## Computed volume per atom and density of crystals of space group P6_3/mmc

For 15 crystals of space group P6_3/mmc we calculated the volume per atom and density with PBE in the unnamed code, and the table collects the results. Keep in mind that the mean atomic mass comes from the formula, not from the calculations.

```
crystal  volume per atom (Å³)  density (g/cm³)  mean atomic mass (u)
W3Bi                    20.38            15.49                 190.1
W3Te                    18.65            15.12                 169.8
CdW3                    17.14            16.08                 166.0
Ta3Cd                   18.77            14.50                 163.8
Hf5H2                   16.98            12.50                 127.8
Rh                      14.06            12.15                 102.9
GaGeSb2                 24.95             6.42                  96.5
Rb                      91.51             1.55                  85.5
Ru3P                    13.40            10.36                  83.5
Sc3W                    20.73             6.38                  79.7
Ti4Ta                   17.65             7.01                  74.5
NbSi                    21.03             4.78                  60.5
Fe3Co2                  11.59             8.18                  57.1
Co2Si                   10.68             7.56                  48.7
GeBP2                   13.50             4.47                  36.3
```

Roughly speaking, the crystals that have the higher mean atomic mass are also the ones with the higher density, though there are exceptions. Not every pair fits. For Rb the mean atomic mass is 85.5 u and for Co2Si it is 48.7 u, so Rb is ahead there. Its density, however, is lower: 1.55 g/cm³ for Rb, 7.56 g/cm³ for Co2Si. Compare the volumes per atom: 91.51 Å³ for Rb and 10.68 Å³ for Co2Si. The extra room in Rb more than makes up for its heavier atoms, and because density is mean atomic mass over volume per atom, that explains why Rb is less dense. Look also at GaGeSb2 and Fe3Co2. Here GaGeSb2 has the higher mean atomic mass, 96.5 u against 57.1 u, while its density, at 6.42 g/cm³, is lower than that of Fe3Co2, which is 8.18 g/cm³. Why is GaGeSb2 less dense than Fe3Co2 when its atoms are heavier? They take up more room (24.95 Å³ per atom against 11.59 Å³), and density is mean atomic mass over volume per atom. That fully accounts for it. Of all the crystals here, CdW3 has the highest density, at 16.08 g/cm³, and Rb has the lowest, at 1.55 g/cm³. Averaged over the 4 crystals that contain tungsten, the density is 13.27 g/cm³. Over the remaining crystals it is 8.13 g/cm³.